Listed below are the electron mean free path at 300 K, product of resistivity and mean free path, Drude plasma energy and density of states near the Fermi level of 12 crystals of space group Cmmm. The numbers come from calculations with r2SCAN as the method and the unnamed code as the code.

```json
[
  {"crystal": "Cu3Ag", "electron mean free path at 300 K (nm)": 32.7, "resistivity × mean free path (×10⁻¹⁶ Ω m²)": 7.5, "Drude plasma energy (eV)": 8.82, "DOS within 0.2 eV of the Fermi level (states/eV per atom)": 0.3},
  {"crystal": "CuPt3", "electron mean free path at 300 K (nm)": 10.9, "resistivity × mean free path (×10⁻¹⁶ Ω m²)": 6.0, "Drude plasma energy (eV)": 7.48, "DOS within 0.2 eV of the Fermi level (states/eV per atom)": 0.8},
  {"crystal": "Ta5W", "electron mean free path at 300 K (nm)": 4.2, "resistivity × mean free path (×10⁻¹⁶ Ω m²)": 5.9, "Drude plasma energy (eV)": 7.06, "DOS within 0.2 eV of the Fermi level (states/eV per atom)": 1.1},
  {"crystal": "TaWMo4", "electron mean free path at 300 K (nm)": 16.4, "resistivity × mean free path (×10⁻¹⁶ Ω m²)": 9.1, "Drude plasma energy (eV)": 6.82, "DOS within 0.2 eV of the Fermi level (states/eV per atom)": 0.5},
  {"crystal": "Co2WMo", "electron mean free path at 300 K (nm)": 12.2, "resistivity × mean free path (×10⁻¹⁶ Ω m²)": 7.6, "Drude plasma energy (eV)": 6.57, "DOS within 0.2 eV of the Fermi level (states/eV per atom)": 0.6},
  {"crystal": "TiTaMo4", "electron mean free path at 300 K (nm)": 14.9, "resistivity × mean free path (×10⁻¹⁶ Ω m²)": 8.6, "Drude plasma energy (eV)": 6.42, "DOS within 0.2 eV of the Fermi level (states/eV per atom)": 0.6},
  {"crystal": "Cu3Rh", "electron mean free path at 300 K (nm)": 10.1, "resistivity × mean free path (×10⁻¹⁶ Ω m²)": 7.2, "Drude plasma energy (eV)": 6.02, "DOS within 0.2 eV of the Fermi level (states/eV per atom)": 0.7},
  {"crystal": "In3Ni2Ag", "electron mean free path at 300 K (nm)": 11.5, "resistivity × mean free path (×10⁻¹⁶ Ω m²)": 11.7, "Drude plasma energy (eV)": 5.56, "DOS within 0.2 eV of the Fermi level (states/eV per atom)": 0.5},
  {"crystal": "RuW", "electron mean free path at 300 K (nm)": 12.4, "resistivity × mean free path (×10⁻¹⁶ Ω m²)": 12.7, "Drude plasma energy (eV)": 4.74, "DOS within 0.2 eV of the Fermi level (states/eV per atom)": 0.4},
  {"crystal": "V5Al", "electron mean free path at 300 K (nm)": 2.0, "resistivity × mean free path (×10⁻¹⁶ Ω m²)": 10.4, "Drude plasma energy (eV)": 3.82, "DOS within 0.2 eV of the Fermi level (states/eV per atom)": 0.9},
  {"crystal": "IrRuO4", "electron mean free path at 300 K (nm)": 12.3, "resistivity × mean free path (×10⁻¹⁶ Ω m²)": 13.9, "Drude plasma energy (eV)": 3.47, "DOS within 0.2 eV of the Fermi level (states/eV per atom)": 0.4},
  {"crystal": "V5Sn", "electron mean free path at 300 K (nm)": 2.3, "resistivity × mean free path (×10⁻¹⁶ Ω m²)": 14.7, "Drude plasma energy (eV)": 2.99, "DOS within 0.2 eV of the Fermi level (states/eV per atom)": 0.9}
]
```

- In most pairs of crystals, the one with the longer electron mean free path at 300 K has the lower density of states near the Fermi level.
- The tendency does not hold for TaWMo4 compared with RuW. With 16.4 nm its electron mean free path at 300 K is longer than the 12.4 nm of RuW, while its density of states near the Fermi level of 0.5 states/eV per atom is higher than 0.4 states/eV per atom.
- Averaged over the 3 crystals that contain copper, the electron mean free path at 300 K is 17.9 nm, and over the remaining ones it is 9.8 nm.